I ran PBEsol calculations in VASP 6.6.1 for 9 crystals of space group P6_3/mmc, and the table below gives the entropy at 298 K, Grüneisen parameter, Debye temperature and density of states near the Fermi level that came out of them.

| crystal | entropy at 298 K (J/(K·mol of atoms)) | Grüneisen parameter at 300 K | elastic Debye temperature (K) | DOS within 0.2 eV of the Fermi level (states/eV per atom) |
|---|---|---|---|---|
| Pt | 42 | 2.717 | 237 | 1.8 |
| Ca | 43 | 1.034 | 221 | 1.3 |
| TiAlAg | 32 | 1.792 | 406 | 0.9 |
| Ge | 32 | 0.710 | 343 | 0.4 |
| Si | 20 | 0.331 | 620 | 0.4 |
| TaBeSi | 22 | 1.758 | 512 | 0.3 |
| TiBeSi | 17 | 1.227 | 762 | 0.3 |
| GaAuO2 | 23 | 1.430 | 348 | 0.1 |
| Li2CuSb | 31 | 1.005 | 328 | 0.1 |

The entropy at 298 K follows the density of states near the Fermi level fairly well, in the sense that crystals whose density of states near the Fermi level is higher mostly have a higher entropy at 298 K too. Not every pair fits, though. Si has a density of states near the Fermi level of 0.4 states/eV per atom and Li2CuSb one of 0.1 states/eV per atom, so Si is the one with the higher density of states near the Fermi level, and still its entropy at 298 K of 20 J/(K·mol of atoms) is lower than the 31 J/(K·mol of atoms) of Li2CuSb. The same happens with TiBeSi and GaAuO2. At 0.3 states/eV per atom, TiBeSi has a higher density of states near the Fermi level than GaAuO2 (0.1 states/eV per atom), but its entropy at 298 K (17 J/(K·mol of atoms)) is still lower than that of GaAuO2 (23 J/(K·mol of atoms)).